# Calculated elastic constant C44, volume per atom and elastic constant C12 of crystals that contain nickel

The data set covers 13 crystals that contain nickel. For each of them the elastic constant C44, volume per atom and elastic constant C12 were calculated in UPET with PET-OMat-S, and the results are listed in the table.

```
crystal      structure  C44 (GPa)  volume per atom (Å³)  C12 (GPa)
Al10NiW           P312      41.55                15.299         74
LaAl3Ni           I4mm      50.97                19.328         36
Zn4Ni5Sn        P4/mmm      63.34                12.816        148
Ti2NiRuSi2        R-3m      66.53                15.536        132
CoNiPd            P3m1      69.64                12.529        132
Al4Co3Ni            R3      75.17                12.157        113
MnNi2Sn        Heusler      84.93                13.791        139
Al3GaFeNi3        P4mm     112.53                12.020        132
MnGaNi2        Heusler     114.31                12.116        165
CoNi7            Fm-3m     132.28                10.773        156
Co3Ni3Ru2        P-4m2     135.31                11.675        129
Co3Ni       Cu3Au type     140.35                10.824        142
Mn2Ni3Ir3         P4mm     163.34                12.691        135
```

The volume per atom is largest for LaAl3Ni, with 19.328 Å³, and smallest for CoNi7, with 10.773 Å³. As a rule, though not without exceptions, the crystals whose elastic constant C44 is higher are those whose volume per atom is smaller. One departure from this trend is Mn2Ni3Ir3: its elastic constant C44 of 163.34 GPa is higher than that of Al3GaFeNi3 (112.53 GPa), yet its volume per atom, 12.691 Å³, is larger than the 12.020 Å³ of Al3GaFeNi3.